### Results for point defects in crystals that contain lithium: defect formation energy and density of states near the Fermi level

Each of the 14 point defects in crystals that contain lithium in the table has its defect formation energy and density of states near the Fermi level listed, as calculated with PBE in Quantum ESPRESSO.

| crystal | crystal structure | defect | defect formation energy (eV) | DOS within 0.4 eV of the Fermi level (states/eV per atom) |
|---|---|---|---|---|
| LiB2C4 | Cmmm | C-on-B antisite, cell of 28 atoms | −1.417 | 0.151 |
| CaLiMg2 | P4/mmm | Li-on-Mg antisite, cell of 32 atoms | 0.124 | 0.620 |
| LiNbSO | Pmm2 | S vacancy, cell of 31 atoms | 1.965 | 0.209 |
| LiZn2Au | Heusler | Au-on-Zn antisite, cell of 32 atoms | 0.072 | 0.263 |
| BaLi2Si | Pmmn | Ba vacancy, cell of 31 atoms | 2.236 | 0.317 |
| LiCu3 | I4/mmm | Cu vacancy (site 2 of 2), −0.5% biaxial strain in the (110) plane, cell of 31 atoms | 0.937 | 0.323 |
| Li2AlPd | F-43m | Pd-on-Al antisite, cell of 32 atoms | 0.350 | 0.390 |
| LiInMo3O8 | P3m1 | O vacancy (next to 1 Li), cell of 25 atoms | 5.360 | 0.067 |
| Li2CuS2 | P-4m2 | S interstitial, cell of 31 atoms | 0.571 | 0.500 |
| LiPt | CsCl type | N interstitial, cell of 33 atoms | 2.011 | 0.384 |
| LiYAlSi2 | Imm2 | Al vacancy, cell of 34 atoms | 1.133 | 0.438 |
| Li | bcc | Li vacancy, cell of 53 atoms | 0.566 | 0.486 |
| Li2ZrRh4Bi | R-3m | Li-on-Zr antisite, cell of 32 atoms | 2.609 | 0.404 |
| KLiTi4O8 | F-43m | O vacancy (4-fold site), cell of 27 atoms | 5.786 | 0.451 |

Knowing the density of states near the Fermi level of a crystal in this table tells little about its defect formation energy. For the 3 crystals that contain oxygen, the mean defect formation energy is 4.370 eV. For all other crystals it is 0.836 eV. The O vacancy in KLiTi4O8 tops the table in defect formation energy with 5.786 eV, while the C-on-B antisite in LiB2C4 comes last with −1.417 eV. Here the defects carry no charge, and their energies refer to exchange of atoms with the pure elements.